The table lists the volume per atom and density of 10 crystals of space group R-3m that contain oxygen, as calculated with PET-OMAD-S+D3(BJ) in UPET 0.3.1. No calculation is required for the mean atomic mass, which is determined by the formula.

```
crystal     volume per atom (Å³)  mean atomic mass (u)  density (g/cm³)
InCuO2                     13.38                  52.6              6.5
BaSrZnMoO6                 12.49                  48.2              6.4
LiCoO2                      7.69                  24.5              5.3
NaCoO2                      9.06                  28.5              5.2
YCuO2                      14.75                  46.1              5.2
Mg3Zn2O5                    9.29                  28.4              5.1
Mg3ZnO4                     9.24                  25.3              4.5
Mg6ZnO7                     9.19                  23.1              4.2
NaAlO2                      9.25                  20.5              3.7
LiAlO2                      7.79                  16.5              3.5
```

The density ranges from 3.5 g/cm³ for LiAlO2 to 6.5 g/cm³ for InCuO2. Crystals with a higher mean atomic mass tend to have a higher density as well. This tendency is not followed by Mg3Zn2O5 and LiCoO2. Although Mg3Zn2O5 has the higher mean atomic mass (28.4 u against 24.5 u), its density is lower (5.1 g/cm³ against 5.3 g/cm³). The lower density of Mg3Zn2O5 compared with LiCoO2, despite the heavier atoms of Mg3Zn2O5, results from its larger volume per atom, 9.29 Å³ against 7.69 Å³. Density being the mean atomic mass over the volume per atom, this difference in volume accounts for the result.